The values in this table are minimum optical phonon frequency, mean nearest-neighbour distance and maximum zone-centre phonon frequency without LO shift for 6 crystals that contain nitrogen, calculated in the unnamed code at the r2SCAN+D3(BJ) level.

| crystal | min. optical phonon at Γ (cm⁻¹) | mean nearest-neighbour distance (Å) | max. phonon at Γ, no LO shift (cm⁻¹) |
|---|---|---|---|
| H4C4NO (C2/c) | 66.6 | 1.1166 | 3208 |
| H13C14S2N2 (P-1) | 32.7 | 1.1991 | 3112 |
| Zn2GeSnN4 (Pc) | 107.6 | 1.9234 | 740 |
| Y3Sc4AlN8 (Pmmm) | 64.1 | 2.2324 | 705 |
| YScGaN3 (P3m1) | 95.1 | 2.2396 | 639 |
| Sc2InN3 (P-3m1) | 127.2 | 2.2518 | 641 |

Sc2InN3 has the largest mean nearest-neighbour distance, at 2.2518 Å, while H4C4NO has the smallest, at 1.1166 Å. If you compare mean nearest-neighbour distances and maximum zone-centre phonon frequencies without LO shift, the crystals with the larger mean nearest-neighbour distances mostly have the lower maximum zone-centre phonon frequencies without LO shift. Sc2InN3 goes against this. Its mean nearest-neighbour distance is larger than that of YScGaN3 (2.2518 Å against 2.2396 Å), yet its maximum zone-centre phonon frequency without LO shift is higher (641 cm⁻¹ against 639 cm⁻¹).